Calculations with PBEsol in the unnamed plane-wave code give the isotopically pure lattice thermal conductivity at 300 K and formation energy of the 6 crystals that contain sulfur shown in the table.

```
crystal            lattice thermal conductivity at 300 K, single isotopes (W/(m K))  formation energy (eV/atom)
MgZn3S4 (P3m1)                                                                18.80                       −0.96
Mg2Zn2TeS3 (P3m1)                                                              5.08                       −0.89
CuInS2 (R3m)                                                                   5.04                       −0.46
CuBiS2 (Pnma)                                                                  2.71                       −0.33
CuPS (Pnma)                                                                   11.16                       −0.27
Hg3TeSeS (Imm2)                                                                0.55                       −0.17
```

Crystals with a higher isotopically pure lattice thermal conductivity at 300 K tend to have a lower formation energy. The trend does not hold for every pair. CuPS has the higher isotopically pure lattice thermal conductivity at 300 K (11.16 W/(m K) against 5.04 W/(m K)), yet its formation energy is higher than that of CuInS2 (−0.27 eV/atom against −0.46 eV/atom). Mg2Zn2TeS3 and CuInS2 have nearly the same isotopically pure lattice thermal conductivity at 300 K, 5.08 W/(m K) and 5.04 W/(m K), but clearly different formation energies: −0.89 eV/atom and −0.46 eV/atom.